### Results for point defects in crystals that contain selenium: change in volume per atom and distance to the site's neighbours

This table collects the change in volume per atom and distance to the site's neighbours of 13 point defects in crystals that contain selenium. The values come from PBE+D3(BJ) calculations carried out in Quantum ESPRESSO 7.5.

| crystal | crystal structure | defect | change in volume (%) | mean distance to neighbours (Å) |
|---|---|---|---|---|
| SeO2 | Pmc2_1 | P-doped, cell of 24 atoms | 5.57 | 2.295 |
| Sb2Se3 | R-3m | I-doped, cell of 35 atoms | 2.21 | 3.200 |
| TeSe | P3_221 | I-doped, +1.6% biaxial strain in the (0001) plane, cell of 24 atoms | 1.42 | 3.047 |
| Bi2Se3 | R-3m | 16.7% Cl, −1% biaxial strain in the (0001) plane | 1.33 | 2.903 |
| In2SeS | R3m | 14.3% Cl | 0.50 | 2.709 |
| BiSbTe2Se | R3m | Pb-doped, cell of 35 atoms | 0.31 | 3.100 |
| Bi4Se3 | R-3m | Pb-doped, cell of 28 atoms | 0.10 | 3.044 |
| Bi2Te2Se | R-3m | 14.3% Sb, −1% biaxial strain in the (0001) plane | 0.04 | 3.112 |
| Se | P3_221 | Br-doped, cell of 27 atoms | -1.02 | 2.840 |
| Cd2SeS | P3m1 | 25% Ga | -1.92 | 2.509 |
| Bi2TeSe2 | R-3m | 25% As | -2.26 | 2.823 |
| Sb4Te5Se | Pm | 10% P | -3.81 | 2.943 |
| BiSb3Se6 | R3m | 16.7% P | -4.85 | 2.713 |

Sorting by distance to the site's neighbours gives no consistent order in change in volume per atom.